Calculated values of density and volume per atom are given for 13 crystals that contain silver. The calculations used PBE in the unnamed code. Mean atomic masses are given for reference and follow from the formulae.

```
crystal               density (g/cm³)  mean atomic mass (u)  volume per atom (Å³)
Zr4Ag (P-6m2)                     6.3                 94.55                 25.03
CdAgF4 (P4/mmm)                   4.3                 49.38                 19.06
Ag2Ru (antifluorite)              8.8                105.60                 19.89
AgPdCl3 (P4mm)                    4.1                 64.13                 25.98
Ag9Ru7 (Amm2)                    10.9                104.90                 15.92
Ag3BrCl2 (P6/mmm)                 5.5                 79.07                 23.98
AgPbCl3 (Cmmm)                    3.9                 84.28                 36.27
Ga3CuAg5AuSn2 (P1)                9.2                103.87                 18.82
Sr4AgRu (P6/mmm)                  5.1                 93.24                 30.47
KAgF2 (R-3m)                      4.3                 46.24                 17.66
Cu3Ag2RhIr6 (P1)                 15.9                138.55                 14.43
ZrGa3Ag (Pm-3m)                   6.0                 81.65                 22.61
AgPd2 (R-3m)                     11.1                106.90                 16.01
```

The volume per atom and the density broadly run in opposite directions: crystals with a larger volume per atom generally have a lower density. For Zr4Ag and KAgF2 the order is different: Zr4Ag has the larger volume per atom (25.03 Å³ versus 17.66 Å³), while its density (6.3 g/cm³) is higher than that of KAgF2 (4.3 g/cm³). Density equals mean atomic mass over volume per atom. Zr4Ag has more room per atom than KAgF2, but its atoms average 94.55 u against 46.24 u, which is enough to make it the denser of the two. Ag3BrCl2 and CdAgF4 also run against the tendency. The volume per atom of Ag3BrCl2 is larger (23.98 Å³ versus 19.06 Å³), but its density is higher than that of CdAgF4 (5.5 g/cm³ versus 4.3 g/cm³). Ag3BrCl2 ends up denser than CdAgF4 even with its larger volume per atom. The reason is its heavier atoms, 79.07 u against 49.38 u on average, since density is mean atomic mass over volume per atom. AgPbCl3 has the largest volume per atom (36.27 Å³), while Cu3Ag2RhIr6 has the smallest volume per atom (14.43 Å³). Compare CdAgF4 and Ga3CuAg5AuSn2: close in volume per atom (19.06 Å³, 18.82 Å³), they are well apart in density (4.3 g/cm³, 9.2 g/cm³).